**Calculated defect formation energy, outward shift of the neighbours and maximum shift of a host atom of point defects in crystals that contain titanium**

Calculations with SevenNet-l3i5 in SevenNet 0.13.0 provided the defect formation energy, outward shift of the neighbours and maximum shift of a host atom of the 9 point defects in crystals that contain titanium in the table.

| crystal | crystal structure | defect | defect formation energy (eV) | mean outward shift of neighbours (Å) | max. shift of a host atom (Å) |
|---|---|---|---|---|---|
| TiSnSeS3 | Ima2 | Sn vacancy, cell of 23 atoms | 2.4 | -0.290 | 1.83 |
| Ti3IrSi4 | Pmc2_1 | Ti vacancy (site 3 of 3), cell of 31 atoms | 2.3 | -0.201 | 0.42 |
| Zr2TiPtSi4 | Pm | Zr vacancy (15-fold site), cell of 31 atoms | 3.2 | -0.032 | 0.22 |
| TiTaAl4 | Amm2 | Al vacancy (site 3 of 4), cell of 35 atoms | 2.2 | -0.030 | 0.09 |
| TiTaNi4 | F-43m | Ti vacancy, cell of 23 atoms | 2.3 | -0.005 | 0.12 |
| Ba3HfTi2O9 | Cmm2 | O vacancy (next to 1 Hf and 1 Ti), cell of 29 atoms | 5.8 | 0.125 | 0.15 |
| PbTiO3 | P4mm | Pb vacancy, +0.5% biaxial strain in the (001) plane, cell of 29 atoms | 3.8 | 0.141 | 0.31 |
| ZrHfTi2O8 | C222 | O vacancy (next to 2 Ti and 1 Zr), cell of 35 atoms | 4.5 | 0.257 | 0.30 |
| Ti2AlC | P6_3/mmc | Al-on-C antisite, cell of 32 atoms | 4.9 | 0.278 | 0.28 |

With 0.278 Å, the outward shift of the neighbours of the Al-on-C antisite in Ti2AlC is the largest in the set. With -0.290 Å, that of the Sn vacancy in TiSnSeS3 is the smallest. With some exceptions, the crystals with a higher defect formation energy are also those with a larger outward shift of the neighbours.

An exception is the Sn vacancy in TiSnSeS3: its defect formation energy is higher than that of the Al vacancy in TiTaAl4 (2.4 eV against 2.2 eV), yet its outward shift of the neighbours is smaller (-0.290 Å against -0.030 Å). A further exception is the Zr vacancy in Zr2TiPtSi4: its defect formation energy of 3.2 eV is higher than that of the Ti vacancy in TiTaNi4 (2.3 eV), yet its outward shift of the neighbours of -0.032 Å is smaller than that of the Ti vacancy in TiTaNi4 (-0.005 Å). Averaged over the 3 crystals that contain oxygen, the outward shift of the neighbours is 0.174 Å, while the other crystals give a mean of -0.047 Å. Only neutral defects are considered, with the pure elements as reservoirs for the exchanged atoms.